The table lists the band gap, electron affinity and ionisation energy of 10 sheets that contain selenium, calculated with LAK in VASP 6.6.1. These calculations start from structures relaxed with another method, PBE+D3(BJ).

```
crystal                   form  band gap (eV)  electron affinity (eV)  ionisation energy (eV)
Bi2Te2Se              3 layers           0.70                   4.250                   4.946
ZrSn3Se8          single layer           0.73                   5.620                   6.355
ZrHfSeS3              2 layers           1.25                   5.170                   6.425
SnSe2             single layer           1.32                   5.007                   6.331
WMoSe4                2 layers           1.36                   3.813                   5.174
Bi2TeSe2  parallel, Se over Bi           1.37                   4.425                   5.792
WSe2                  2 layers           1.49                   3.584                   5.072
Ga2TeSe               2 layers           1.60                   4.028                   5.631
InSe                  4 layers           1.92                   3.786                   5.707
In2SeS                2 layers           2.23                   3.645                   5.874
```

As a tendency, band gap and electron affinity move in opposite directions across these crystals. The tendency does not hold for ZrHfSeS3 and Bi2Te2Se. With 1.25 eV against 0.70 eV, ZrHfSeS3 leads in band gap, while its electron affinity of 5.170 eV is larger than the 4.250 eV of Bi2Te2Se. The tendency also fails for InSe relative to WSe2: despite a larger band gap (1.92 eV against 1.49 eV), InSe shows a larger electron affinity, namely 3.786 eV against 3.584 eV. Of all entries, In2SeS has the largest band gap, 2.23 eV, and Bi2Te2Se the smallest, 0.70 eV.